This entry covers 14 crystals that contain germanium. Their minimum direct gap and density come from PBEsol calculations run in GPAW.

```json
[
  {"crystal": "ZrNiGe (half-Heusler)", "minimum direct gap (eV)": 1.0, "density (g/cm³)": 7.504},
  {"crystal": "ZrSiGePbO8 (P2)", "minimum direct gap (eV)": 1.6, "density (g/cm³)": 6.843},
  {"crystal": "Sc2GeTe4 (I-4m2)", "minimum direct gap (eV)": 0.2, "density (g/cm³)": 5.743},
  {"crystal": "NaYGe2O6 (P4/mmm)", "minimum direct gap (eV)": 1.9, "density (g/cm³)": 5.611},
  {"crystal": "Al2GeSnO6 (R3)", "minimum direct gap (eV)": 1.9, "density (g/cm³)": 5.506},
  {"crystal": "TiGeSeO2 (Pmm2)", "minimum direct gap (eV)": 0.6, "density (g/cm³)": 4.953},
  {"crystal": "MgGe2SnO7 (C2)", "minimum direct gap (eV)": 2.6, "density (g/cm³)": 4.908},
  {"crystal": "In2Ag2GeS6 (Cc)", "minimum direct gap (eV)": 0.7, "density (g/cm³)": 4.747},
  {"crystal": "Cs2GePbBr6 (P4/mmm)", "minimum direct gap (eV)": 0.6, "density (g/cm³)": 4.626},
  {"crystal": "SiGe3 (P3m1)", "minimum direct gap (eV)": 0.2, "density (g/cm³)": 4.609},
  {"crystal": "SrAlGeH (P3m1)", "minimum direct gap (eV)": 1.3, "density (g/cm³)": 4.147},
  {"crystal": "Sr3GeS (P3m1)", "minimum direct gap (eV)": 0.6, "density (g/cm³)": 3.597},
  {"crystal": "Si14GeSn (P-42m)", "minimum direct gap (eV)": 0.2, "density (g/cm³)": 2.886},
  {"crystal": "Si3GeO8 (R3m)", "minimum direct gap (eV)": 4.5, "density (g/cm³)": 2.149}
]
```

ZrNiGe has the highest density in the table, at 7.504 g/cm³, and Si3GeO8 the lowest, at 2.149 g/cm³. No clear link between the minimum direct gap and the density shows up in these results.

Calculations of this type leave open whether every one of these crystals can be made, and some have only ever existed on paper.